Computed maximum shift of a host atom and defect formation energy across point defects in crystals that contain ruthenium

The table lists maximum shift of a host atom and defect formation energy for 6 point defects in crystals that contain ruthenium, calculated with SevenNet-l3i5 in SevenNet.

| crystal | crystal structure | defect | max. shift of a host atom (Å) | defect formation energy (eV) |
|---|---|---|---|---|
| HfRuP | P-62m | P vacancy (next to 6 Hf and 3 Ru), cell of 26 atoms | 0.07 | 3.18 |
| Ru | hcp | C interstitial, cell of 37 atoms | 0.12 | 1.51 |
| Al5NiPt2Ru2 | P4mm | Pt vacancy (next to 8 Al, 5 Pt and 1 Ru), cell of 39 atoms | 0.13 | 1.43 |
| Sr2TiRuO6 | I4/m | Ti-on-Sr antisite, cell of 30 atoms | 1.25 | 1.16 |
| Al3Ru2 | I4/mmm | Al vacancy (next to 9 Al and 5 Ru), cell of 44 atoms | 0.20 | 1.11 |
| LiRuSn4 | I4/mcm | Li-on-Sn antisite, cell of 24 atoms | 0.13 | -0.18 |

- The defect formation energy ranges from -0.18 eV for the Li-on-Sn antisite in LiRuSn4 to 3.18 eV for the P vacancy in HfRuP.
- Sorting by maximum shift of a host atom roughly reverses the order by defect formation energy: the larger the maximum shift of a host atom, the lower the defect formation energy, on the whole.
- Exceptions exist, among them the Ti-on-Sr antisite in Sr2TiRuO6 and the Li-on-Sn antisite in LiRuSn4. The maximum shift of a host atom of the Ti-on-Sr antisite in Sr2TiRuO6 is larger (1.25 Å versus 0.13 Å), while its defect formation energy is higher (1.16 eV versus -0.18 eV).

All defects here carry no charge, and their energies assume exchange of atoms with the pure elements.